PBEsol calculations in VASP gave the maximum shift of a host atom and outward shift of the neighbours listed here for 10 scandium vacancies.

| crystal | crystal structure | defect | max. shift of a host atom (Å) | mean outward shift of neighbours (Å) |
|---|---|---|---|---|
| ScAuGe | P6_3mc | Sc vacancy, cell of 35 atoms | 0.15 | -0.05 |
| Sc2Ni2SnTe | R3m | Sc vacancy (site 1 of 2), cell of 23 atoms | 0.07 | -0.02 |
| Sc3Al2N5 | R-3m | Sc vacancy (site 1 of 2), cell of 39 atoms | 0.10 | 0.09 |
| YSc2AlN4 | R3m | Sc vacancy (site 2 of 2), cell of 31 atoms | 0.13 | 0.11 |
| Sc3InN4 | I4/mmm | Sc vacancy (site 2 of 2), cell of 31 atoms | 0.13 | 0.12 |
| Sc5InN6 | P-3m1 | Sc vacancy (site 1 of 3), cell of 35 atoms | 0.17 | 0.16 |
| Sc3In2N5 | R-3m | Sc vacancy (site 2 of 2), cell of 29 atoms | 0.17 | 0.16 |
| Sc4InN5 | I4/m | Sc vacancy, cell of 29 atoms | 0.16 | 0.16 |
| Y2Sc2AlN5 | R-3m | Sc vacancy, cell of 29 atoms | 0.17 | 0.16 |
| LaSc2BiO6 | R3 | Sc vacancy (site 2 of 2), cell of 29 atoms | 0.50 | 0.28 |

- Where the outward shift of the neighbours was larger, the maximum shift of a host atom was mostly larger too.
- The Sc vacancy in Sc3Al2N5 and the Sc vacancy in ScAuGe did not fit the tendency. The Sc vacancy in Sc3Al2N5 had the larger outward shift of the neighbours, 0.09 Å against -0.05 Å, and still the smaller maximum shift of a host atom, 0.10 Å against 0.15 Å.
- The maximum shift of a host atom ranged from 0.07 Å for the Sc vacancy in Sc2Ni2SnTe to 0.50 Å for the Sc vacancy in LaSc2BiO6.